### Calculated minimum direct gaps of crystals of space group P4/nmm

I calculated the minimum direct gaps of 7 crystals of space group P4/nmm with LDA, running Elk, and set out the values in the table below. The atomic positions and cell shapes are those obtained by an earlier relaxation with rev-vdW-DF2. The column of mean atomic masses stands apart from the others: its values follow from the composition alone.

```
crystal	mean atomic mass (u)	minimum direct gap (eV)
PbO	111.60	2.14
SrO	51.81	3.12
SnO	67.35	1.99
BaO	76.66	3.51
Pb2SeS	131.36	0.24
SnPbF4	66.98	3.34
SrSnF4	47.05	3.56
```

Of the crystals in the table, SrSnF4 has the largest minimum direct gap, 3.56 eV, and Pb2SeS the smallest, 0.24 eV. There is a tendency, though not a strict one, for the minimum direct gap to decrease as the mean atomic mass increases. Consider BaO and SrO. The mean atomic mass is 76.66 u for BaO and 51.81 u for SrO, so BaO has the higher mean atomic mass. Its minimum direct gap, however, is larger: 3.51 eV, as against 3.12 eV. With a mean atomic mass of 67.35 u, SnO is very close to SnPbF4 at 66.98 u. The minimum direct gap, on the other hand, is 1.99 eV for SnO and 3.34 eV for SnPbF4.